# Screening of crystals that contain scandium: Fermi velocity and density of states near the Fermi level

Listed below are the Fermi velocity and density of states near the Fermi level of 6 crystals that contain scandium, as obtained from calculations at the LDA level with VASP 6.6.1. Structural relaxation was carried out beforehand with a different method, PBEsol. The mean atomic mass given in the table is not a calculated quantity. It follows directly from the chemical formula.

| crystal | mean Fermi velocity (×10⁵ m/s) | mean atomic mass (u) | DOS within 0.2 eV of the Fermi level (states/eV per atom) |
|---|---|---|---|
| ScZrVMn (Pmmm) | 2.3 | 61 | 1.8 |
| Sc3Al (Cu3Au type) | 2.3 | 40 | 1.4 |
| ScAg (CsCl type) | 4.3 | 76 | 0.9 |
| Sc2ZnAl (Heusler) | 3.3 | 46 | 0.6 |
| ScAl3 (Cu3Au type) | 7.1 | 31 | 0.3 |
| ScTaC2 (R-3m) | 5.8 | 62 | 0.2 |

In the majority of cases, the crystals of higher density of states near the Fermi level are those of lower Fermi velocity. ScAg and Sc2ZnAl go against this tendency. ScAg has the higher density of states near the Fermi level of the two (0.9 states/eV per atom against 0.6 states/eV per atom). Yet its Fermi velocity is higher: 4.3 ×10⁵ m/s against 3.3 ×10⁵ m/s.